Crystals of three elements, calculated bulk modulus, elastic constant C33 and volume per atom

We calculated the bulk modulus, elastic constant C33 and volume per atom of 12 crystals of three elements with PBEsol, using VASP. The results are collected in the table.

```
crystal	bulk modulus (GPa)	C33 (GPa)	volume per atom (Å³)
K2AgI3 (P-3m1)	19.59	28.82	36.4
Be5CdTe6 (P31m)	56.28	122.60	23.8
Al5As4P (R3m)	74.98	145.67	22.4
Ga3AsN2 (I-4m2)	126.75	158.55	14.6
SiCO4 (I4_1md)	151.80	187.72	9.5
Al2CuAg (R3m)	109.53	210.77	15.0
GaInO3 (R-3)	189.06	271.47	11.2
MgGeN2 (R3m)	139.49	304.60	12.0
TiZnN2 (P3m1)	213.90	424.80	10.5
NbReW2 (P4mm)	303.99	500.87	15.8
Ti3CN2 (P-3m1)	287.73	531.69	9.5
LiGaO2 (P4/mmm)	180.31	538.23	8.4
```

The largest volume per atom in the table was found for K2AgI3, at 36.4 Å³. The smallest volume per atom was that of LiGaO2, at 8.4 Å³. Crystals with a larger volume per atom mostly had a lower elastic constant C33, though not in every case. The trend did not hold for NbReW2 and SiCO4: NbReW2 had the larger volume per atom (15.8 Å³, against 9.5 Å³ for SiCO4), but its elastic constant C33, 500.87 GPa, was higher than that of SiCO4, 187.72 GPa. For the 3 crystals that contain oxygen, the mean volume per atom came to 9.7 Å³, compared with 17.8 Å³ for the others.